# Crystals that contain hafnium: mean nearest-neighbour distance and formation energy

This table gives calculated values of the mean nearest-neighbour distance and formation energy for 17 crystals that contain hafnium, obtained with PBEsol in the unnamed plane-wave code. Unlike the calculated properties, the mean atomic mass requires nothing beyond the formula.

| crystal | structure | mean atomic mass (u) | mean nearest-neighbour distance (Å) | formation energy (eV/atom) |
|---|---|---|---|---|
| Zr3HfPb8 | Cm | 175.8 | 3.0683 | -0.0802 |
| ZrHfCo4Ni4 | Cmmm | 74.0 | 2.3822 | -0.0944 |
| ZrHf2SiC4 | P3m1 | 65.5 | 2.0450 | -0.1615 |
| HfTiSi2 | P4/mmm | 70.6 | 2.5902 | -0.5115 |
| HfV2C3 | P-3m1 | 52.7 | 2.1210 | -0.6113 |
| Hf3Al3C5 | P6_3/mmc | 61.5 | 2.1212 | -0.6237 |
| HfTaSi | Fmmm | 129.2 | 2.6427 | -0.7031 |
| HfTaC2 | P4/nmm | 95.9 | 2.2175 | -0.8549 |
| Hf2Ti2CrN5 | Imm2 | 57.5 | 2.1238 | -1.5933 |
| ZrHf3CN3 | Amm2 | 85.1 | 2.2554 | -1.7039 |
| HfWO5 | Amm2 | 63.2 | 1.9055 | -2.6367 |
| HfNb3O8 | P-42m | 48.8 | 2.0064 | -2.6846 |
| NaLaHf2O6 | Imm2 | 61.5 | 2.1283 | -3.2809 |
| BaSrHfTiO6 | P4/mmm | 54.7 | 2.1485 | -3.3094 |
| HfTiO4 | I4_1/a | 48.4 | 1.8907 | -3.3294 |
| SrHfO3 | cubic perovskite | 62.8 | 2.2231 | -3.3794 |
| Ce3HfO8 | P4/mmm | 60.6 | 2.2851 | -3.4642 |

No crystal in the table exceeds the mean nearest-neighbour distance of Zr3HfPb8, which is 3.0683 Å, and none falls below that of HfTiO4, which is 1.8907 Å. As a rule, a larger mean nearest-neighbour distance goes with a higher mean atomic mass, though not in every case. The tendency does not hold for BaSrHfTiO6 and HfWO5. The mean nearest-neighbour distance of BaSrHfTiO6, 2.1485 Å, is larger than that of HfWO5, 1.9055 Å, but its mean atomic mass, 54.7 u, is lower than the 63.2 u of HfWO5.